# Table: band gap, lattice parameter a and effective electron mass of crystals of space group Pmn2_1 that contain bromine

This table holds band gap, lattice parameter a and effective electron mass of 6 crystals of space group Pmn2_1 that contain bromine, each computed with PBE+D3(BJ) using VASP.

| crystal | band gap (eV) | a (Å) | electron mass (mₑ) |
|---|---|---|---|
| LiSbBr2F2 | 2.761 | 3.91 | 0.894 |
| AgSbBr2F2 | 1.947 | 4.06 | 0.364 |
| Bi2S2BrCl | 1.857 | 4.02 | 0.421 |
| Sb2S2IBr | 1.704 | 3.99 | 0.387 |
| BiSbS2Br2 | 1.699 | 3.98 | 0.395 |
| CuSbBr2F2 | 0.883 | 3.85 | 0.660 |

Crystals with a larger effective electron mass mostly have a smaller lattice parameter a. The comparison between LiSbBr2F2 and CuSbBr2F2 breaks the pattern. The effective electron mass is 0.894 mₑ for LiSbBr2F2 and 0.660 mₑ for CuSbBr2F2, but the lattice parameter a of LiSbBr2F2, 3.91 Å, is larger than the 3.85 Å found for CuSbBr2F2. The lattice parameter a is largest for AgSbBr2F2 and smallest for CuSbBr2F2, at 4.06 Å and 3.85 Å.